Below are 8 films that contain phosphorus. Their ionisation energy, minimum direct gap and electron affinity come from calculations with PBEsol+D3(BJ) in GPAW 26.7.0. Before these calculations, the structures had been relaxed with a different method, PBE.

| crystal | crystal structure | film | ionisation energy (eV) | minimum direct gap (eV) | electron affinity (eV) |
|---|---|---|---|---|---|
| AlIn2As2P(010) | Cm | 6.3 Å | 5.17 | 0.90 | 4.6 |
| AlP(11-20) | wurtzite | 15.5 Å | 5.70 | 1.81 | 3.9 |
| In2AsP(11-20) | R3m | 6.4 Å | 5.10 | 0.86 | 4.5 |
| GaInP2(100) | Pmn2_1 | 6.1 Å | 5.57 | 1.46 | 4.4 |
| GaP(11-20) | wurtzite | 11.6 Å | 5.40 | 1.80 | 3.9 |
| Al4GaP5(100) | I-4 | 8.7 Å | 5.59 | 0.98 | 4.9 |
| Al2Ga3As3P2(100) | Imm2 | 4.0 Å | 5.59 | 1.86 | 3.7 |
| Al5GaAs4P2(010) | Cm | 18.0 Å | 5.31 | 1.42 | 4.4 |

There is a trend in the table. Crystals with a larger electron affinity tend to have a smaller minimum direct gap. Compare Al4GaP5(100) with In2AsP(11-20). The electron affinity is larger for Al4GaP5(100) (4.9 eV) than for In2AsP(11-20) (4.5 eV). But the minimum direct gap of Al4GaP5(100) (0.98 eV) is larger than that of In2AsP(11-20) (0.86 eV).